### Table of Young's modulus and formation energy for crystals that contain nitrogen

This table contains Young's modulus and formation energy of 10 crystals that contain nitrogen, computed at the PET-OMat-S level with UPET.

```
crystal     structure  Young's modulus (GPa)  formation energy (eV/atom)
RbAgC2N2          R-3                   9.45                       -0.10
LaIn2N3         P-3m1                 146.69                       -0.27
AlGa2In2N5        R3m                 204.41                       -0.39
AlWMo2N4           Cm                 132.60                       -0.44
ScGa3In2N6         Cm                 172.50                       -0.48
Nb4CrN5          C2/m                 258.30                       -0.82
HfNb2CN2         Immm                 304.12                       -1.09
YScGaN3          Cmmm                 266.10                       -1.13
Ta2NbN3          Pmm2                 438.43                       -1.14
Sc6GaInN8        Immm                 301.43                       -1.41
```

Crystals with a higher Young's modulus mostly have a lower formation energy. One exception is given by LaIn2N3 and AlWMo2N4, with values of Young's modulus of 146.69 GPa and 132.60 GPa and values of formation energy of -0.27 eV/atom and -0.44 eV/atom. Here the crystal with the higher Young's modulus, LaIn2N3, has the higher formation energy.